For 6 crystals that contain magnesium, the table gives the mean nearest-neighbour distance, formation energy and maximum atomic spin moment, as calculated with MS2 in VASP 6.6.1. No calculation is needed for the mean atomic mass, which follows from the formula.

```
crystal           mean nearest-neighbour distance (Å)  formation energy (eV/atom)  mean atomic mass (u)  max. spin moment of an atom (μB)
MgVN2 (P6_3/mmc)                                 2.07                       -1.06                  25.8                               0.9
MgMnTeSe (Pmm2)                                  2.59                       -0.79                  71.5                               4.3
LiNdMgHg (F-43m)                                 3.15                       -0.17                  94.0                               3.2
NaNdMgHg (F-43m)                                 3.26                       -0.08                  98.0                               3.2
KNdMgHg (F-43m)                                  3.46                        0.10                 102.1                               3.3
RbNdMgHg (F-43m)                                 3.55                        0.17                 113.7                               3.3
```

Formation energy: maximum 0.17 eV/atom (RbNdMgHg), minimum -1.06 eV/atom (MgVN2). The order by mean atomic mass and the order by formation energy agree without exception. The formation energy rises step by step along LiNdMgHg -0.17 eV/atom, NaNdMgHg -0.08 eV/atom, KNdMgHg 0.10 eV/atom, RbNdMgHg 0.17 eV/atom, where one element is replaced by the next in its group.